### Calculated values: volume per atom and density of crystals of space group P6_3/mmc

Below are 12 crystals of space group P6_3/mmc with their volume per atom and density. The values come from calculations with MACE-MPA-0, run in MACE. The mean atomic mass is not a calculated result. It follows from the formula.

```
crystal     volume per atom (Å³)  density (g/cm³)  mean atomic mass (u)
WMo2N3                      10.0            11.61                  69.6
CoNiSi                      10.8             7.45                  48.6
Cu                          12.0             8.76                  63.5
Ba3LaRu2O9                  15.8             6.28                  59.8
ZrAl2                       17.7             4.54                  48.4
BaPdS3                      23.0             4.90                  68.0
Mg2Sc                       23.6             2.20                  31.2
TiSn                        26.5             5.22                  83.3
Y2In                        28.3             5.72                  97.5
Na3Bi                       31.6             3.65                  69.5
CaSe                        32.3             3.06                  59.5
CsNiI3                      40.1             4.75                 114.5
```

Of these crystals, CsNiI3 has the largest volume per atom, at 40.1 Å³. WMo2N3 has the smallest volume per atom, at 10.0 Å³. The density and the volume per atom tend to run opposite. A higher density usually comes with a smaller volume per atom. Y2In and ZrAl2 go against this. The density of Y2In is higher, 5.72 g/cm³ against 4.54 g/cm³. Yet its volume per atom is larger, 28.3 Å³ against 17.7 Å³. The volume per atom of Y2In is larger than that of ZrAl2. Yet Y2In is the denser crystal. Its atoms are heavier on average, 97.5 u against 48.4 u. Since density is mean atomic mass divided by volume per atom, this explains it. CsNiI3 and Mg2Sc break the tendency too. CsNiI3 has the higher density, 4.75 g/cm³ against 2.20 g/cm³. Yet its volume per atom is larger: 40.1 Å³ against 23.6 Å³. Density is mean atomic mass over volume per atom. For CsNiI3 the volume per atom is larger than for Mg2Sc. But the mean atomic mass is 114.5 u, against 31.2 u. So CsNiI3 is the denser of the two.